## The degree of spin polarisation near the Fermi level and mean nearest-neighbour distance of crystals that contain tin

Each of the 15 crystals that contain tin below appears with its degree of spin polarisation near the Fermi level and mean nearest-neighbour distance. The values come from calculations with PBEsol in VASP.

\begin{tabular}{lrrr}
\hline
crystal & structure & degree of spin polarisation (\%) & mean nearest-neighbour distance (Å) \\
\hline
CuSnO2 & Imma & 11.6 & 2.007 \\
TiNbSn2O6 & P4/mmm & 4.9 & 2.116 \\
Fe4Si3Sn & R3 & 64.8 & 2.327 \\
Fe6SiSn & R-3m & 16.0 & 2.360 \\
CoNiSn2 & Pmm2 & 45.9 & 2.512 \\
MnAl2FeSn2 & P-4m2 & 56.3 & 2.573 \\
FeSn & P2\_13 & 65.7 & 2.582 \\
Co3Au3Sn2 & Pmm2 & 61.9 & 2.628 \\
Co2AgSn & Pmm2 & 64.2 & 2.641 \\
Co3Ag3Sn2 & Pm & 57.1 & 2.649 \\
ZrFe2Sn2 & I4/mmm & 47.1 & 2.657 \\
Co3Au3Sn2 & P-6m2 & 59.6 & 2.700 \\
ErCuSn & half-Heusler & 90.5 & 2.769 \\
NdCuSn & P6\_3mc & 88.7 & 2.790 \\
ErHgSn & half-Heusler & 89.5 & 2.964 \\
\hline
\end{tabular}

The table shows a tendency for the degree of spin polarisation near the Fermi level to increase along with the mean nearest-neighbour distance. One exception involves ZrFe2Sn2 and Fe4Si3Sn. Although ZrFe2Sn2 has the larger mean nearest-neighbour distance, with 2.657 Å against 2.327 Å, its degree of spin polarisation near the Fermi level of 47.1 % is lower than that of Fe4Si3Sn, 64.8 %. The comparison of Co3Au3Sn2 (P-6m2) with FeSn gives a further counterexample. Here Co3Au3Sn2 (P-6m2) has the larger mean nearest-neighbour distance (2.700 Å against 2.582 Å), and its degree of spin polarisation near the Fermi level nonetheless is lower (59.6 % against 65.7 %). Fe4Si3Sn and Fe6SiSn have nearly the same mean nearest-neighbour distance, 2.327 Å and 2.360 Å, but their degree of spin polarisation near the Fermi level differs clearly: 64.8 % against 16.0 %. The degree of spin polarisation near the Fermi level ranges from 4.9 % for TiNbSn2O6 to 90.5 % for ErCuSn.